The table below lists defect formation energy and gap between filled and empty levels for 11 point defects in crystals that contain indium, all calculated with PBE in Quantum ESPRESSO 7.5.

```
crystal,crystal structure,defect,defect formation energy (eV),gap between filled and empty levels (eV)
ScAlInN3,P3m1,"Al-on-In antisite, cell of 24 atoms",-2.53,1.6
ScInN2,R-3m,"Sc-on-In antisite, cell of 32 atoms",-4.21,1.1
AlGaInP3,P3m1,"Ga-on-In antisite (site 2 of 2), cell of 36 atoms",-0.54,1.0
AlGa3In2N6,Pm,"Al-on-Ga antisite (site 3 of 3), cell of 24 atoms",-1.67,0.6
In2CdSe4,P-42m,"Cd vacancy, cell of 27 atoms",2.63,0.4
GaIn4As2P3,Cm,"P-on-As antisite (site 2 of 2), cell of 30 atoms",-0.04,0.1
Ga2In2As3P,R3m,"Ga-on-In antisite (next to 3 As and 1 P), cell of 32 atoms",-0.34,0.0
ZnIn2O4,spinel,"Zn-on-In antisite, cell of 28 atoms",2.20,0.0
AlGaIn2N4,Pm,"N vacancy (next to 1 Al, 2 Ga and 1 In), cell of 31 atoms",2.85,0.0
InN,wurtzite,"N vacancy, cell of 35 atoms",1.46,0.0
In3AsN2,P6_3mc,"As-on-In antisite (next to 4 N), cell of 36 atoms",2.06,0.0
```

In most cases, a crystal whose gap between filled and empty levels is larger has a lower defect formation energy. Compared with the Ga-on-In antisite in Ga2In2As3P, the Cd vacancy in In2CdSe4 has a larger gap between filled and empty levels, 0.4 eV against 0.0 eV. Even so, its defect formation energy of 2.63 eV is higher than that of the Ga-on-In antisite in Ga2In2As3P, -0.34 eV.

Neutral defects are assumed throughout, with energies for atoms exchanged with the pure elements.